### Computed values of density of states near the Fermi level, change in volume per atom and distance to the site's neighbours for point defects in crystals that contain aluminium

The following table holds calculated density of states near the Fermi level, change in volume per atom and distance to the site's neighbours for 11 point defects in crystals that contain aluminium. The calculations used rev-vdW-DF2 and were run in CP2K.

```
crystal    crystal structure                      defect  DOS within 0.4 eV of the Fermi level (states/eV per atom)  change in volume (%)  mean distance to neighbours (Å)
LaAl2Ge2               P-3m1  Lu-doped, cell of 30 atoms                                                      0.330                -1.813                           3.0232
SrAl2InAs               P3m1   P-doped, cell of 30 atoms                                                      0.386                -0.830                           2.6096
Al5Mo                   R-3c                       25% W                                                      0.250                -0.076                           2.7922
Al3Ni2Pt                Cmmm                    8.33% Ga                                                      0.393                 0.192                           2.7419
Al2Ir                 P4/mmm  Sn-doped, cell of 24 atoms                                                      0.328                 0.321                           2.9947
Al2Ga4PN5               P3m1                        5% O                                                      0.083                 0.795                           2.0325
Al2PtRu              Heusler                      25% Ga                                                      0.390                 1.005                           2.6288
AlRu               CsCl type                    6.25% Nb                                                      0.696                 1.229                           2.6433
Hf3Nb2Al3           P6_3/mcm                      25% Sc                                                      0.828                 1.518                           2.8101
TiNbAlC                P-3m1                      25% Hf                                                      0.349                 2.156                           2.2212
Al3In                 I4/mmm  Sn-doped, cell of 32 atoms                                                      0.458                 2.654                           3.1502
```

The table shows no clear relation between density of states near the Fermi level and distance to the site's neighbours.